Density and formation energy calculated for crystals that contain selenium

The table lists the density and formation energy of 10 crystals that contain selenium, as calculated with PW91 in VASP.

| crystal | density (g/cm³) | formation energy (eV/atom) |
|---|---|---|
| Mg3SeS2 (P3m1) | 2.467 | -1.40 |
| SrAl2B2Se7 (R32) | 3.108 | -0.64 |
| Mg2Zn4Se5S (P3m1) | 4.243 | -0.91 |
| MnCdSe2 (R3m) | 4.882 | -0.47 |
| Mg2Hg2SeS3 (P3m1) | 5.012 | -0.78 |
| InAgSe2 (I-42d) | 5.463 | -0.43 |
| HfSiSe4 (P-4m2) | 6.205 | -0.49 |
| Zn4PtTe4Se (P4mm) | 7.099 | -0.07 |
| Cd2SnPb2Se5 (R3m) | 7.115 | -0.52 |
| OsSe2 (rutile) | 9.205 | 0.01 |

The formation energy is mostly higher where the density is higher. Against this trend, the formation energy of Cd2SnPb2Se5 (-0.52 eV/atom) is lower than that of InAgSe2 (-0.43 eV/atom), even though the density of Cd2SnPb2Se5 (7.115 g/cm³) is higher than that of InAgSe2 (5.463 g/cm³). When the 3 crystals that contain magnesium are taken separately, their mean formation energy is -1.03 eV/atom, against -0.37 eV/atom for all others.